The density, volume per atom and formation energy of 15 crystals of space group C2 that contain fluorine were calculated with VASP at the PBEsol level and are collected in the table. The mean atomic mass is not a calculated result but follows from the formula.

```
crystal      density (g/cm³)  volume per atom (Å³)  mean atomic mass (u)  formation energy (eV/atom)
Al4N3F3                3.539                 9.710                  20.7                       -2.02
MgZnFe2F10             3.744                12.397                  28.0                       -2.41
Sc2In2P3F3             3.907                19.953                  46.9                       -1.68
MgZnCo2F10             3.908                12.067                  28.4                       -2.19
CoCuF8                 3.917                11.635                  27.4                       -1.28
Ge3SnF8                4.186                16.150                  40.7                       -2.13
K4ZrHfF12              4.235                14.248                  36.3                       -3.46
Li2Nb2N3F3             4.275                11.602                  29.9                       -1.89
Y4N3F3                 4.901                15.405                  45.5                       -2.54
LiNb2AgN3F3            5.190                12.785                  40.0                       -1.59
CsRbRe2N4F4            5.612                17.821                  60.2                       -1.06
Ga4N3F3                5.827                10.770                  37.8                       -1.18
Nb2Ag2N3F3             6.551                12.688                  50.1                       -1.26
In4N3F3                6.604                14.037                  55.8                       -0.92
Re2N3F3                7.752                12.623                  58.9                       -0.84
```

Crystals with a larger volume per atom tend to have a higher mean atomic mass as well. Not every pair fits. Ge3SnF8 has a volume per atom of 16.150 Å³ and Re2N3F3 one of 12.623 Å³, yet the mean atomic mass of Ge3SnF8 (40.7 u) is lower than that of Re2N3F3 (58.9 u).

Likewise, MgZnFe2F10 has a larger volume per atom than Ga4N3F3 (12.397 Å³ and 10.770 Å³ respectively), although the mean atomic mass of MgZnFe2F10, 28.0 u, is lower than that of Ga4N3F3, 37.8 u. For LiNb2AgN3F3 and Re2N3F3 the volume per atom is almost equal (12.785 Å³, 12.623 Å³), whereas the mean atomic mass is 40.0 u for one and 58.9 u for the other.